## Crystals that contain barium compared by formation energy and density of states near the Fermi level

Calculations with PBEsol in VASP 6.6.1 give the formation energy and density of states near the Fermi level shown here. The set holds 16 crystals that contain barium.

| crystal | formation energy (eV/atom) | DOS within 0.2 eV of the Fermi level (states/eV per atom) |
|---|---|---|
| Ba2TiTaO6 (P4/mmm) | -3.1416 | 0.213 |
| BaCaTa2O6 (P4/mmm) | -2.9528 | 0.238 |
| Ba2MnHgO4 (P4/mmm) | -2.0303 | 0.203 |
| Ba2RuPbO6 (P4/mmm) | -1.7797 | 0.210 |
| BaSrPCl (P4/mmm) | -1.6118 | 0.136 |
| Ba2Hf2SiCl5 (Immm) | -1.5741 | 0.268 |
| Ba2CeMoS6 (P4/mmm) | -1.4197 | 0.423 |
| Ba2ZnWS6 (Fm-3m) | -1.0989 | 0.229 |
| BaMgBiCl (P4/nmm) | -1.0961 | 0.276 |
| BaMnTeS (Pmm2) | -1.0257 | 0.343 |
| BaRh2Ge2 (I4/mmm) | -0.7685 | 0.288 |
| BaAlPt (P-6m2) | -0.6652 | 0.878 |
| BaLaSi4 (P2/m) | -0.5133 | 0.494 |
| BaIn4 (I4/mmm) | -0.4025 | 0.260 |
| BaSiGe (R3m) | -0.3272 | 0.349 |
| BaMgSi3 (I-4m2) | -0.2282 | 0.333 |

There is a tendency here. Crystals with a higher formation energy mostly show a higher density of states near the Fermi level too. BaIn4 goes against this. Its formation energy is higher than that of Ba2CeMoS6, -0.4025 eV/atom against -1.4197 eV/atom. Yet its density of states near the Fermi level is lower: 0.260 states/eV per atom against 0.423 states/eV per atom. Of all the crystals here, BaAlPt has the highest density of states near the Fermi level. Its value is 0.878 states/eV per atom. The lowest density of states near the Fermi level is that of BaSrPCl, 0.136 states/eV per atom.